The shear modulus, longitudinal speed of sound, Poisson's ratio and Debye temperature of 7 crystals of space group Imm2 that contain phosphorus were computed at the PET-OMat-S level with UPET. The table below gives the results.

| crystal | shear modulus (GPa) | longitudinal speed of sound (km/s) | Poisson's ratio | elastic Debye temperature (K) |
|---|---|---|---|---|
| TaNbMo2P4 | 127.64 | 6.758 | 0.23 | 530 |
| Al3PN2 | 82.66 | 9.226 | 0.25 | 743 |
| GaIn2SbP2 | 30.75 | 4.397 | 0.26 | 276 |
| Nb2AsP | 95.29 | 6.486 | 0.27 | 472 |
| GaIn4As2P3 | 30.77 | 4.483 | 0.27 | 280 |
| In3As2P | 27.67 | 4.154 | 0.27 | 253 |
| AlIn2As2P | 30.51 | 4.612 | 0.27 | 287 |

Where the longitudinal speed of sound was higher, the shear modulus was usually higher too. Against this, Al3PN2 had a higher longitudinal speed of sound than TaNbMo2P4 (9.226 km/s and 6.758 km/s), while its shear modulus was lower (82.66 GPa and 127.64 GPa).